This table gives density and volume per atom for 8 crystals of space group Cmcm that contain oxygen. None of these values are measured. They come from PET-OMat-S calculations carried out in UPET. No calculation was needed for the mean atomic mass, since it follows from the formula.

| crystal | mean atomic mass (u) | density (g/cm³) | volume per atom (Å³) |
|---|---|---|---|
| Na2FeO4 | 23.69 | 2.77 | 14.18 |
| MgSeO4 | 27.88 | 3.63 | 12.76 |
| SrLi2Nb2O7 | 33.28 | 4.51 | 12.24 |
| MgCdCuO3 | 41.38 | 5.43 | 12.66 |
| Y2HfO5 | 54.54 | 5.78 | 15.67 |
| TaSbO5 | 54.67 | 4.83 | 18.78 |
| SrPtS2O | 72.56 | 5.99 | 20.11 |
| PbBiClO2 | 96.73 | 7.83 | 20.51 |

Of all the crystals listed, PbBiClO2 has the highest density, at 7.83 g/cm³. The lowest value belongs to Na2FeO4, at 2.77 g/cm³. The density and the mean atomic mass tend to go together in this table: a higher density usually comes with a higher mean atomic mass. Compare MgCdCuO3 with TaSbO5. Although MgCdCuO3 has the higher density (5.43 g/cm³ versus 4.83 g/cm³), its mean atomic mass of 41.38 u is lower than the 54.67 u of TaSbO5. The heavier atoms of TaSbO5 would by themselves raise its density. What makes TaSbO5 less dense than MgCdCuO3 is the space each atom occupies: 18.78 Å³ in TaSbO5, against 12.66 Å³ in MgCdCuO3.